# Table of density of states near the Fermi level, change in volume per atom and distance to the site's neighbours for point defects in crystals that contain aluminium

This entry collects density of states near the Fermi level, change in volume per atom and distance to the site's neighbours for 7 point defects in crystals that contain aluminium. None of the values is measured: I calculated all of them in CP2K 2026.2 with PBE+D3.

\begin{tabular}{lrrrrr}
\hline
crystal & crystal structure & defect & DOS within 0.4 eV of the Fermi level (states/eV per atom) & change in volume (\%) & mean distance to neighbours (Å) \\
\hline
SrAl2 & cubic Laves & 6.25\% Ba & 0.49 & 0.574 & 3.47 \\
CaAlSi & P-6m2 & Ge-doped, cell of 24 atoms & 0.33 & 0.468 & 2.45 \\
AlCu3 & Pmmn & 25\% Zn & 0.30 & -0.190 & 2.58 \\
KNa3Al2In2 & P-4m2 & Pb-doped, cell of 32 atoms & 0.24 & 0.729 & 3.27 \\
Al2PN & R-3m & C-doped, cell of 28 atoms & 0.17 & -0.203 & 2.11 \\
AlInSbP & R3m & Se-doped, cell of 28 atoms & 0.15 & 2.049 & 2.74 \\
AlInSbAs & R3m & Ge-doped, cell of 28 atoms & 0.13 & -0.552 & 2.56 \\
\hline
\end{tabular}

Where one crystal has a larger change in volume per atom than another, its distance to the site's neighbours is usually larger too. Compare Se-doped AlInSbP and SrAl2 with 6.25% Ba. Although the change in volume per atom of Se-doped AlInSbP (2.049 %) is larger than that of SrAl2 with 6.25% Ba (0.574 %), the distance to the site's neighbours of Se-doped AlInSbP (2.74 Å) is smaller than that of SrAl2 with 6.25% Ba (3.47 Å). The largest distance to the site's neighbours in the table belongs to SrAl2 with 6.25% Ba (3.47 Å), the smallest to C-doped Al2PN (2.11 Å).